Calculated volume per atom, elastic constant C13 and elastic constant C44 of crystals of space group I-4m2

Listed here are 7 crystals of space group I-4m2 with their volume per atom, elastic constant C13 and elastic constant C44, each obtained from an r2SCAN calculation in VASP 6.6.1.

| crystal | volume per atom (Å³) | C13 (GPa) | C44 (GPa) |
|---|---|---|---|
| Hf2SiGeO8 | 11.109 | 154 | 104.95 |
| Al3AsP2 | 21.246 | 64 | 64.37 |
| In2BAsP2 | 21.180 | 61 | 43.14 |
| Ga3As2P | 21.876 | 52 | 64.75 |
| Al2AgAsSe2 | 24.055 | 52 | 24.07 |
| Mg4CdSe3S2 | 25.185 | 48 | 26.84 |
| Cd2HgTe3 | 35.382 | 35 | 19.88 |

In general, the elastic constant C13 is lower where the volume per atom is larger, with some exceptions. The trend does not hold for Al3AsP2 and In2BAsP2. Although Al3AsP2 has the larger volume per atom (21.246 Å³ against 21.180 Å³), its elastic constant C13 is higher: 64 GPa against 61 GPa. Among these crystals, Cd2HgTe3 has the largest volume per atom (35.382 Å³) and Hf2SiGeO8 the smallest (11.109 Å³).